Debye temperature, maximum zone-centre phonon frequency without LO shift and Poisson's ratio computed for a set of crystals that contain palladium

Calculations with PET-OMat-S in UPET gave the Debye temperature, maximum zone-centre phonon frequency without LO shift and Poisson's ratio of the 17 crystals that contain palladium listed here.

| crystal | elastic Debye temperature (K) | max. phonon at Γ, no LO shift (cm⁻¹) | Poisson's ratio |
|---|---|---|---|
| YAl3NiPd (P6_3/mmc) | 437 | 457.50 | 0.260 |
| FeCo6Pd (Pmm2) | 453 | 300.08 | 0.262 |
| KPd2As2 (P4/mmm) | 258 | 201.92 | 0.287 |
| Co2Ni3PdRu2 (Pmm2) | 421 | 234.04 | 0.302 |
| PdAs2 (C2/c) | 267 | 249.20 | 0.307 |
| CoNi2PdSi2Ge2 (Pm) | 396 | 369.10 | 0.326 |
| FePd (R-3m) | 351 | 237.25 | 0.327 |
| Fe3CoNiPd (Cm) | 377 | 263.46 | 0.327 |
| Mn2NiPdSb2 (R3m) | 291 | 220.84 | 0.328 |
| ZrPdSi2 (Pmc2_1) | 355 | 417.46 | 0.340 |
| Ni3Pd (P6_3/mmc) | 363 | 262.77 | 0.355 |
| Ni5PdSn2 (Pmm2) | 321 | 246.34 | 0.356 |
| NiPdSn2 (Pmc2_1) | 236 | 199.29 | 0.356 |
| CoCuAu2Pd2 (Pm) | 241 | 225.44 | 0.368 |
| Ag2AuPd (P-6m2) | 206 | 178.54 | 0.376 |
| NiPd3Pt2Si3 (Pm) | 280 | 399.01 | 0.386 |
| NiPdPtSi6 (Imm2) | 202 | 370.98 | 0.451 |

As a tendency, the Poisson's ratio was lower for crystals with a higher Debye temperature. Ni3Pd was an exception when compared with KPd2As2. Its Debye temperature was higher, 363 K against 258 K, and yet its Poisson's ratio was higher, 0.355 against 0.287. ZrPdSi2 also departed from the tendency when compared with PdAs2. Its Debye temperature was higher (355 K against 267 K), but its Poisson's ratio was higher (0.340 against 0.307). Averaged over the 3 crystals that contain iron, the Debye temperature was 394 K. For the remaining crystals the mean was 305 K.